## Minimum optical phonon frequency and minimum direct gap of crystals of space group P6_3mc

This table gives 9 crystals of space group P6_3mc with their minimum optical phonon frequency and minimum direct gap, calculated in GPAW 26.7.0 with PBE.

```
crystal	min. optical phonon at Γ (cm⁻¹)	minimum direct gap (eV)
NbAlC2	86.0	1.2
TaGaC2	56.1	1.1
NbGaC2	71.7	1.0
VGaC2	81.1	0.8
NaFeN	55.8	0.6
LiFeN	61.8	0.6
Zn3Te2Se	26.4	0.6
NbTlC2	31.9	0.5
MgHgTe2	17.8	0.3
```

NbAlC2 has the highest minimum optical phonon frequency at 86.0 cm⁻¹. MgHgTe2 has the lowest minimum optical phonon frequency at 17.8 cm⁻¹. Minimum direct gap tends to be larger where minimum optical phonon frequency is higher. One exception: the minimum optical phonon frequency of VGaC2 is higher than that of TaGaC2, 81.1 cm⁻¹ against 56.1 cm⁻¹, yet its minimum direct gap, 0.8 eV, is smaller than 1.1 eV.